**Ionisation energy and electron affinity across a set of sheets that contain tungsten**

This section looks at 13 sheets that contain tungsten. For each of them, the ionisation energy and electron affinity were calculated with HSE06, using VASP 6.6.1. A separate method, PBEsol, was used to relax the crystal structures before these calculations were made.

| crystal | ionisation energy (eV) | electron affinity (eV) |
|---|---|---|
| NbReWMoS8 | 6.01 | 4.3 |
| NbReW2S8 | 5.91 | 4.3 |
| WMo3S8 | 6.25 | 3.9 |
| W3MoS8 | 6.13 | 3.8 |
| WMo2Se2S4 | 6.01 | 3.7 |
| WMo2Te2S4 | 5.57 | 3.5 |
| WMo2Te6 | 5.13 | 3.5 |
| WSeS | 5.73 | 3.5 |
| WMoTe4 | 5.10 | 3.5 |
| W3Se2S4 | 5.84 | 3.4 |
| WTe2 | 5.01 | 3.3 |
| WTeS | 5.15 | 3.2 |
| WTeO | 4.06 | 3.2 |

WMo3S8 has the highest ionisation energy in the table (6.25 eV), while the lowest ionisation energy belongs to WTeO (4.06 eV). There is a general tendency for the electron affinity and the ionisation energy to rise together, so a larger electron affinity usually comes with a higher ionisation energy. An exception is NbReW2S8: its electron affinity is larger than that of W3MoS8 (4.3 eV against 3.8 eV), yet its ionisation energy is lower (5.91 eV against 6.13 eV). A mean ionisation energy of 5.84 eV is found for the 9 crystals that contain sulfur, while the other crystals have a mean of 4.82 eV.